This table holds calculated density of states near the Fermi level, substitution energy and change in volume per atom for 8 point defects in crystals that contain strontium. The method was PBE, and the program was the unnamed code.

```
crystal,crystal structure,defect,DOS within 0.4 eV of the Fermi level (states/eV per atom),substitution energy (eV),change in volume (%)
BaSrSi4,P-3m1,"Ni-doped, cell of 24 atoms",0.4,-0.9,-2.02
SrCa2Cu3O6,Cmmm,"Cl-doped, cell of 24 atoms",0.2,1.7,5.77
BaSrPd4As4,C2/m,"Si-doped, cell of 30 atoms",0.5,-0.1,-0.67
SrPd2As2,P4/mmm,"Zn-doped, cell of 30 atoms",0.4,0.4,0.83
BaSr,CsCl type,"Eu-doped, cell of 32 atoms",1.6,0.1,-1.18
BaSrRu2O6,Amm2,"Cl-doped, cell of 30 atoms",0.6,2.2,4.34
SrCu2O3,Pmmn,"Lu-doped, cell of 48 atoms",0.3,-1.3,-1.75
Sr3LaSi8,R32,"Ga-doped, cell of 24 atoms",0.3,-0.2,0.72
```

The change in volume per atom spans from -2.02 % for Ni-doped BaSrSi4 to 5.77 % for Cl-doped SrCa2Cu3O6. In most cases, where the substitution energy is higher, the change in volume per atom is larger. Eu-doped BaSr goes against this. Its substitution energy is higher than that of Ga-doped Sr3LaSi8 (0.1 eV against -0.2 eV). Yet its change in volume per atom is smaller (-1.18 % against 0.72 %). The defects are neutral. Their energies are for atoms exchanged with the pure elements.